We calculated the minimum optical phonon frequency, elastic constant C11, maximum zone-centre phonon frequency without LO shift and elastic constant C44 of 9 crystals that contain antimony with PET-MAD-S 1.6. The runs were done in UPET. The table below collects the results.

| crystal | min. optical phonon at Γ (cm⁻¹) | C11 (GPa) | max. phonon at Γ, no LO shift (cm⁻¹) | C44 (GPa) |
|---|---|---|---|---|
| WSbAs3 (R-3c) | -81 | 180 | 274 | 41 |
| NaIn3Sb2Te2 (P-4m2) | 27 | 58 | 193 | 2 |
| Al3Ga4Sb3As4 (R3m) | 31 | 108 | 366 | 31 |
| Al3Ga3Sb5As (P3m1) | 31 | 98 | 338 | 26 |
| Al3SbAsN (P3m1) | 35 | 26 | 727 | 27 |
| Si3Sb4 (I-43d) | 49 | 44 | 349 | 29 |
| Al2GaSb2As (I-4m2) | 64 | 103 | 350 | 43 |
| Hf3W3Sb2 (R32) | 77 | 277 | 209 | 89 |
| BaLiSb (P-6m2) | 79 | 67 | 332 | 16 |

In this set, the elastic constant C44 does not follow the minimum optical phonon frequency in any clear way.

The phonon frequencies are tabulated below. A negative value represents an imaginary mode. Such a mode means the structure is not stable in this form.